The volume per atom and density in this table belong to 15 crystals that contain antimony and result from calculations with PET-OMat-S+D3(BJ) in UPET. Unlike the other columns, the mean atomic mass comes from the chemical formula, not from a calculation.

```
crystal           structure  volume per atom (Å³)  mean atomic mass (u)  density (g/cm³)
NbRuSb         half-Heusler                19.233                105.25            9.087
TaNbSb2                  Cm                20.783                129.34           10.335
Al3SbP2               I-4m2                22.891                 44.11            3.200
Al3InSbAsP2              Pm                24.199                 56.80            3.897
AlGa2SbAs2             P3m1                24.994                 73.01            4.850
GaSbTeSe2               R3m                25.215                 95.41            6.283
Sb2As2Te3S3            C2/m                25.792                 87.23            5.616
Bi4Sb4Te5SeS6            Pm                28.239                111.61            6.563
In3Sb3Te5Se4             Cm                28.511                110.91            6.460
AlInSbAs                 Pm                28.625                 84.62            4.909
Bi2SbAsTe3Se3            Pm                28.870                123.44            7.100
AlGa4In2Sb7            Imm2                30.551                 99.13            5.388
AlGaInSb3                Cm                30.913                 96.13            5.164
MgGeSb2              Pna2_1                31.187                 85.11            4.532
BaSbCl                   Cc                36.748                 98.18            4.436
```

You can see a tendency for the mean atomic mass to be higher where the density is higher. Compare Sb2As2Te3S3 and BaSbCl: the density is 5.616 g/cm³ for Sb2As2Te3S3 and 4.436 g/cm³ for BaSbCl, while the mean atomic mass is 87.23 u and 98.18 u. So Sb2As2Te3S3 has the higher density but a lower mean atomic mass.

BaSbCl carries the heavier atoms, yet Sb2As2Te3S3 is the denser crystal. This follows from the space each atom takes: 36.748 Å³ in BaSbCl against 25.792 Å³ in Sb2As2Te3S3. Compare NbRuSb and Bi4Sb4Te5SeS6 as well. Of the two, NbRuSb shows the higher density, 9.087 g/cm³ against 6.563 g/cm³, and still its mean atomic mass of 105.25 u is lower than the 111.61 u of Bi4Sb4Te5SeS6. The volume per atom decides the comparison here. It reaches 28.239 Å³ in Bi4Sb4Te5SeS6 but only 19.233 Å³ in NbRuSb, so Bi4Sb4Te5SeS6 ends up less dense even with its heavier atoms. TaNbSb2 has the highest density in the table, 10.335 g/cm³, and Al3SbP2 has the lowest, 3.200 g/cm³. If you average the density over the 6 crystals that contain aluminium, you get 4.568 g/cm³. For the remaining crystals you get 6.712 g/cm³.